**Density of states near the Fermi level, mean nearest-neighbour distance and density for a set of crystals of two elements**

The table lists the density of states near the Fermi level, mean nearest-neighbour distance and density of 13 crystals of two elements. All values were calculated with PBEsol in GPAW.

| crystal | DOS within 0.2 eV of the Fermi level (states/eV per atom) | mean nearest-neighbour distance (Å) | density (g/cm³) |
|---|---|---|---|
| LiMg (WC type) | 0.48 | 3.1005 | 1.23 |
| LiB (P6_3/mmc) | 0.14 | 1.9341 | 1.36 |
| Al6In (C2/m) | 0.40 | 2.8471 | 3.72 |
| NiSi2 (CdI2 type) | 0.29 | 2.3483 | 5.10 |
| NbC (zinc blende) | 0.49 | 2.0755 | 6.33 |
| Zr2Te3 (R-3) | 0.47 | 2.8673 | 6.94 |
| Ga3In5 (Pmmm) | 0.42 | 3.1061 | 7.23 |
| SnSb (P6/mmm) | 0.51 | 3.0441 | 7.35 |
| Nb7Mo (Pm-3) | 1.35 | 2.6461 | 8.85 |
| InAg2 (R-3m) | 0.31 | 2.8718 | 9.81 |
| FeAg3 (Pmm2) | 0.74 | 2.7333 | 10.12 |
| HfGe (P-3m1) | 0.56 | 2.6084 | 10.52 |
| TiTa (CsCl type) | 1.97 | 2.7990 | 11.25 |

In most cases, a higher density of states near the Fermi level goes with a higher density. The tendency fails for NbC and InAg2. Of the two, NbC has the higher density of states near the Fermi level, with 0.49 states/eV per atom against 0.31 states/eV per atom. But the density of NbC is lower: 6.33 g/cm³ against 9.81 g/cm³. The density of states near the Fermi level of TiTa is 1.97 states/eV per atom, the highest in the table. The density of states near the Fermi level of LiB is 0.14 states/eV per atom, the lowest.